Crystals that contain germanium and their minimum direct gap, volume per atom and density

Here we collect the minimum direct gap, volume per atom and density of 7 crystals that contain germanium. The values come from calculations with PBE, run in SIESTA. The column for mean atomic mass does not come from the calculations. It is taken from the formula.

```
crystal,minimum direct gap (eV),volume per atom (Å³),density (g/cm³),mean atomic mass (u)
GeO2 (I-42d),3.63,16.23,3.569,34.88
Sr4GeBr4 (P-43m),0.15,41.22,3.325,82.53
ZnGeO3 (R3c),1.14,10.11,6.108,37.20
LuNbSiGeO8 (I-4m2),2.94,11.66,5.891,41.38
MgZnGe2O4 (P3m1),1.17,14.69,4.224,37.37
Ti3NiPt2Ge3 (I-4m2),0.77,17.12,8.732,90.04
Si3Ge (P3m1),0.62,21.47,3.034,39.22
```

- The volume per atom tends to fall as the minimum direct gap rises. When the minimum direct gap is larger, the volume per atom is mostly smaller.
- An exception is GeO2. Its minimum direct gap of 3.63 eV is larger than the 1.14 eV of ZnGeO3. Its volume per atom of 16.23 Å³ is larger than the 10.11 Å³ of ZnGeO3.
- The volume per atom is largest for Sr4GeBr4, at 41.22 Å³. It is smallest for ZnGeO3, at 10.11 Å³.
- We can split the table in two. The 4 crystals that contain oxygen average 13.17 Å³ in volume per atom. The others average 26.60 Å³.

Some of these crystals exist only on paper. Calculations of this kind do not show which of them can be made.